# Computed net spin moment per atom, work function and density of states near the Fermi level of films that contain iron

This table covers 6 films that contain iron. Their net spin moment per atom, work function and density of states near the Fermi level were obtained from calculations with revPBE in SIESTA. The geometries used here come from an earlier relaxation with PBEsol.

| crystal | crystal structure | film | net moment per atom (μB) | work function (eV) | DOS within 0.2 eV of the Fermi level (states/eV per atom) |
|---|---|---|---|---|---|
| SrFe2O3(100) | Cmmm | 3.8 Å | 1.333 | 2.779 | 0.525 |
| FeCoO2(110) | P4/mmm | 4.2 Å | 1.750 | 3.833 | 0.513 |
| FeCoNi(100) | I4mm | 3.7 Å | 1.768 | 3.662 | 1.135 |
| FeCo4(110) | I4/mmm | 5.2 Å | 1.953 | 4.223 | 1.171 |
| Fe2CoPd(110) | P4/mmm | 5.7 Å | 1.996 | 4.401 | 0.651 |
| Fe3Pt(111) | – | 11 Å, Fe at the surface | 2.183 | 4.640 | 1.136 |

Of all entries, the largest work function belongs to Fe3Pt(111) (4.640 eV) and the smallest work function to SrFe2O3(100) (2.779 eV). On the whole, the work function increases with the net spin moment per atom, though the trend admits exceptions. FeCoNi(100) has a larger net spin moment per atom than FeCoO2(110) (1.768 μB against 1.750 μB), yet its work function is smaller, at 3.662 eV against 3.833 eV.